Listed below are 16 crystals that contain gallium with their effective hole masses, calculated in CP2K 2026.2 at the LDA level. The structures used here come from a prior relaxation with r2SCAN. The mean atomic mass requires no calculation. It is fixed by the formula.

```
crystal      structure  mean atomic mass (u)  hole mass (mₑ)
GaAlP2              Cm                    40           0.322
Al2Ga2InP5        Imm2                    46           0.262
Sc5GaN6           C2/m                    32           0.396
GaAl3As4            Cc                    56           0.183
GaAlAs2             Cm                    62           0.161
Ga3B2N5          I-4m2                    30           0.517
YSc2GaN4          Cmmm                    38           0.343
YGaIn2N4            Pm                    56           1.986
Al2Ga2InN5        Imm2                    38           0.527
Sc3Al3Ga2N8         Cm                    29           0.480
Al5GaN6          P-6m2                    24           0.546
Al2Ga2InAs5       Imm2                    68           0.110
AlGa5N6             R3                    38           0.469
Al3Ga2Sb5         Imm2                    83           0.103
Al7GaP8             Pm                    32           0.397
ScAl2GaO6         Pmma                    26           1.349
```

- Of all entries, YGaIn2N4 has the largest effective hole mass (1.986 mₑ) and Al3Ga2Sb5 the smallest effective hole mass (0.103 mₑ).
- Ordering the crystals by effective hole mass shows that the mean atomic mass is generally lower where the effective hole mass is larger.
- The tendency does not hold for YGaIn2N4 compared with Sc5GaN6. Although the effective hole mass of YGaIn2N4 is larger, at 1.986 mₑ against 0.396 mₑ, its mean atomic mass of 56 u is higher than the 32 u of Sc5GaN6.
- Along Al2Ga2InN5 0.527 mₑ, Al2Ga2InP5 0.262 mₑ, Al2Ga2InAs5 0.110 mₑ, only one element changes, each time to the next heavier member of its group, and the effective hole mass drops with every step.